Crystals that contain sulfur: calculated density, volume per atom, density of states near the Fermi level and formation energy

For 11 crystals that contain sulfur, the density, volume per atom, density of states near the Fermi level and formation energy were calculated with SIESTA at the vdW-DF-cx level. The results are given in the table.

\begin{tabular}{lrrrrr}
\hline
crystal & structure & density (g/cm³) & volume per atom (Å³) & DOS within 0.2 eV of the Fermi level (states/eV per atom) & formation energy (eV/atom) \\
\hline
PtWS4 & P2/m & 7.68 & 18.3 & 0.47 & -0.520 \\
VPtTe2S2 & P2/m & 7.17 & 21.8 & 0.48 & -0.534 \\
Ag2SnPbS5 & P3m1 & 6.21 & 20.8 & 0.58 & -0.325 \\
Li2SnPbS5 & P3m1 & 4.53 & 20.4 & 0.34 & -0.709 \\
ZnSn2SeS2 & Imm2 & 4.52 & 27.3 & 0.15 & -0.399 \\
TaNbS5 & Amm2 & 4.28 & 24.1 & 0.58 & -0.802 \\
NaLiNbS2 & P3m1 & 3.17 & 19.6 & 0.45 & -1.045 \\
MgCuSeS & P3m1 & 3.72 & 22.2 & 0.57 & -0.690 \\
TiSnS4 & P2/m & 3.92 & 20.8 & 0.19 & -1.016 \\
Al2CuS4 & R3m & 3.10 & 18.8 & 0.26 & -0.875 \\
Ag3SCl2 & Immm & 6.00 & 19.7 & 0.43 & -0.397 \\
\hline
\end{tabular}

Crystals with a higher formation energy tend to have a higher density as well. Ag2SnPbS5 goes against this: its formation energy is higher than that of PtWS4 (−0.325 eV/atom against −0.520 eV/atom), yet its density is lower (6.21 g/cm³ against 7.68 g/cm³). The formation energy ranges from −1.045 eV/atom for NaLiNbS2 to −0.325 eV/atom for Ag2SnPbS5.

Such calculations leave open whether all of these crystals can be produced, and some of them exist only on paper.